**Density of states near the Fermi level and net spin moment per atom of films with (110) faces**

Below are 6 films with (110) faces with their density of states near the Fermi level and net spin moment per atom. The values come from PBEsol calculations run in the unnamed plane-wave code.

| crystal | crystal structure | film | DOS within 0.2 eV of the Fermi level (states/eV per atom) | net moment per atom (μB) |
|---|---|---|---|---|
| V3CoRu2(110) | – | 13 Å, Co at the surface | 1.437 | 0.2 |
| AlFe(110) | – | 8 Å, Al at the surface | 0.965 | 0.7 |
| TiAu(110) | Pmma | 3.6 Å | 1.096 | 0.7 |
| Fe5CoNi4(110) | P2/m | 8.5 Å | 0.973 | 1.8 |
| MnFeNiPt(110) | P4mm | 7.6 Å | 0.883 | 1.9 |
| FeCo(110) | CsCl type | 9.9 Å | 0.649 | 2.2 |

In most pairs of crystals, the one with the larger net spin moment per atom has the lower density of states near the Fermi level. Not every crystal fits. Fe5CoNi4(110) has the larger net spin moment per atom (1.8 μB, against 0.7 μB for AlFe(110)) but the higher density of states near the Fermi level (0.973 states/eV per atom, against 0.965 states/eV per atom). V3CoRu2(110) has the highest density of states near the Fermi level in the table, 1.437 states/eV per atom. The lowest density of states near the Fermi level belongs to FeCo(110), at 0.649 states/eV per atom.